**Computed density of states near the Fermi level and maximum shift of a host atom for a set of aluminium interstitials**

This section reports the density of states near the Fermi level and maximum shift of a host atom of 10 aluminium interstitials. The values were calculated with the unnamed plane-wave code, using PBEsol.

```
crystal     crystal structure                             defect  DOS within 0.4 eV of the Fermi level (states/eV per atom)  max. shift of a host atom (Å)
Al4CoIr2                 R-3m  Al interstitial, cell of 29 atoms                                                       0.44                           0.19
SrCaZr2Al8                R3m  Al interstitial, cell of 37 atoms                                                       0.43                           0.95
Al                        fcc  Al interstitial, cell of 37 atoms                                                       0.42                           1.15
Mg2AlIn                  P2/m  Al interstitial, cell of 33 atoms                                                       0.39                           0.83
Ta6AlSiC4               P-6m2  Al interstitial, cell of 49 atoms                                                       0.38                           0.88
LaYAl6                  P-6m2  Al interstitial, cell of 49 atoms                                                       0.31                           0.38
MgAl2Cu                  Cmcm  Al interstitial, cell of 33 atoms                                                       0.27                           2.64
AlAs                NiAs type  Al interstitial, cell of 73 atoms                                                       0.17                           0.34
Sr4AlMoO8                Cmmm  Al interstitial, cell of 29 atoms                                                       0.15                           0.52
AlCd2AgTe4               Pmm2  Al interstitial, cell of 33 atoms                                                       0.12                           0.58
```

No clear relation between maximum shift of a host atom and density of states near the Fermi level is apparent in this table. Of the crystals listed, the Al interstitial in MgAl2Cu has the largest maximum shift of a host atom, 2.64 Å, and the Al interstitial in Al4CoIr2 has the smallest maximum shift of a host atom, 0.19 Å.